The table lists the density and volume per atom of 14 crystals of two elements, which we calculate with revPBE+D3(BJ) in VASP. Unlike the other columns, the mean atomic mass depends only on the formula.

\begin{tabular}{lrrrr}
\hline
crystal & structure & density (g/cm³) & mean atomic mass (u) & volume per atom (Å³) \\
\hline
RbBr & rock salt & 3.3 & 82.7 & 42.2 \\
PbTe & rock salt & 8.3 & 167.4 & 33.4 \\
LaTe & rock salt & 6.8 & 133.3 & 32.3 \\
TaSe2 & CdI2 type & 9.3 & 113.0 & 20.2 \\
PbF2 & fluorite & 7.6 & 81.7 & 17.9 \\
ScF3 & ReO3 type & 2.5 & 25.5 & 16.9 \\
MoS2 & P-3m1 & 5.5 & 53.4 & 16.1 \\
CdF2 & fluorite & 6.1 & 50.1 & 13.7 \\
BeS & zinc blende & 2.5 & 20.5 & 13.7 \\
WS & CsCl type & 13.8 & 108.0 & 13.0 \\
WSi2 & P6\_222 & 10.3 & 80.0 & 12.9 \\
SnO2 & R-3m & 6.5 & 50.2 & 12.8 \\
BP & zinc blende & 3.1 & 20.9 & 11.2 \\
CuO & C2/c & 6.1 & 39.8 & 10.9 \\
\hline
\end{tabular}

Crystals with a higher mean atomic mass mostly have a higher density as well. An exception is RbBr, whose mean atomic mass of 82.7 u is higher than that of SnO2 (50.2 u), while its density, 3.3 g/cm³, is lower than that of SnO2, 6.5 g/cm³. RbBr has heavier atoms than SnO2, yet it is less dense. Each atom occupies 42.2 Å³ on average, compared with 12.8 Å³ in SnO2, and this accounts for the difference.